Survey of net spin moments per atom across crystals that contain vanadium

The table below lists the net spin moments per atom of 14 crystals that contain vanadium, calculated with PBE+U in GPAW 26.7.0. The crystal structures used in these calculations had previously been relaxed with PBE. The mean atomic mass requires no calculation of the kind reported here, since it is fixed by the chemical formula.

```
crystal,mean atomic mass (u),net moment per atom (μB)
V3C2F (P-4m2),32.64,1.000
VF2 (rutile),29.65,1.000
VMn2BiO7 (Cm),43.80,0.727
VClF2 (P4/mmm),31.10,0.500
Li3NbV3O8 (R-3m),26.30,0.466
ZrVF6 (Fm-3m),32.02,0.375
VWO4 (Cmmm),49.80,0.355
TaVO4 (Cmmm),49.31,0.333
VO2 (P4_2/mnm),27.65,0.333
NbVO4 (I4_1md),34.64,0.333
CaLiVF6 (P-31c),23.55,0.222
CaVO3 (cubic perovskite),27.80,0.200
TiVO4 (Pmn2_1),27.13,0.167
VO (I4/mmm),33.47,0.000
```

Within this set, the net spin moment per atom offers no reliable guide to the mean atomic mass. Of the crystals in the table, 9 contain oxygen. Their net spin moment per atom averages 0.324 μB, against 0.619 μB for the others.

These calculations do not indicate whether each crystal can be produced. Some of the crystals considered exist only on paper.